### Calculated maximum atomic spin moments of crystals of space group R-3

Calculations with r2SCAN in VASP were carried out for 9 crystals of space group R-3. The table gives the resulting maximum atomic spin moments. All calculations were performed on structures that had been relaxed beforehand with PBE+U. Mean atomic masses are included for reference. They follow from the formula and are not outputs of the calculations.

```
crystal	mean atomic mass (u)	max. spin moment of an atom (μB)
BaMn2As2O8	40	4.5
BaVB2O6	31	1.0
NaTi2Cr6O13	29	3.0
TiCoO3	31	2.7
Mn5Cr3O12	31	4.7
Rb2MnI6O18	47	2.9
CrCuC2O6	24	3.0
Ti3TlNi4O12	39	1.6
Na6Li2CrO6	20	2.1
```

Of the crystals in the table, Mn5Cr3O12 has the largest maximum atomic spin moment at 4.7 μB, and BaVB2O6 the smallest at 1.0 μB. For the crystals listed, the mean atomic mass gives no reliable indication of the maximum atomic spin moment.